Minimum direct gap, effective electron mass and effective hole mass for crystals of two elements

The table lists 15 crystals of two elements with their minimum direct gap, effective electron mass and effective hole mass, calculated with PBEsol in GPAW 26.7.0.

<table>
<tr><th>crystal</th><th>minimum direct gap (eV)</th><th>electron mass (mₑ)</th><th>hole mass (mₑ)</th></tr>
<tr><td>BeS2 (Cccm)</td><td>0.929</td><td>0.241</td><td>0.2</td></tr>
<tr><td>K2S3 (Cmc2_1)</td><td>1.296</td><td>0.560</td><td>2.1</td></tr>
<tr><td>ZrSe2 (Pca2_1)</td><td>0.721</td><td>1.229</td><td>0.3</td></tr>
<tr><td>BaO2 (I4/mmm)</td><td>2.039</td><td>0.548</td><td>3.0</td></tr>
<tr><td>Si9Ge7 (Pm)</td><td>0.518</td><td>0.239</td><td>0.2</td></tr>
<tr><td>SiC7 (P-43m)</td><td>2.725</td><td>0.416</td><td>0.4</td></tr>
<tr><td>RbBr (CsCl type)</td><td>4.199</td><td>0.306</td><td>1.1</td></tr>
<tr><td>Si5Sn3 (P-43m)</td><td>0.538</td><td>0.167</td><td>0.2</td></tr>
<tr><td>Y2Se3 (P-3m1)</td><td>1.500</td><td>0.379</td><td>0.3</td></tr>
<tr><td>Lu2S3 (Pnma)</td><td>0.435</td><td>0.389</td><td>0.5</td></tr>
<tr><td>CsAu (CsCl type)</td><td>1.288</td><td>0.216</td><td>0.1</td></tr>
<tr><td>YS2 (C2/m)</td><td>1.980</td><td>0.397</td><td>1.1</td></tr>
<tr><td>SiO2 (Fddd)</td><td>5.554</td><td>0.515</td><td>2.4</td></tr>
<tr><td>KBr (CsCl type)</td><td>4.268</td><td>0.322</td><td>1.0</td></tr>
<tr><td>NaH (rock salt)</td><td>4.527</td><td>0.462</td><td>1.4</td></tr>
</table>

Crystals with a larger minimum direct gap mostly have a larger effective hole mass as well. An exception is CsAu: its minimum direct gap is larger than that of Lu2S3 (1.288 eV against 0.435 eV), yet its effective hole mass is smaller (0.1 mₑ against 0.5 mₑ). Of all entries, the minimum direct gap is largest for SiO2, at 5.554 eV, and smallest for Lu2S3, at 0.435 eV.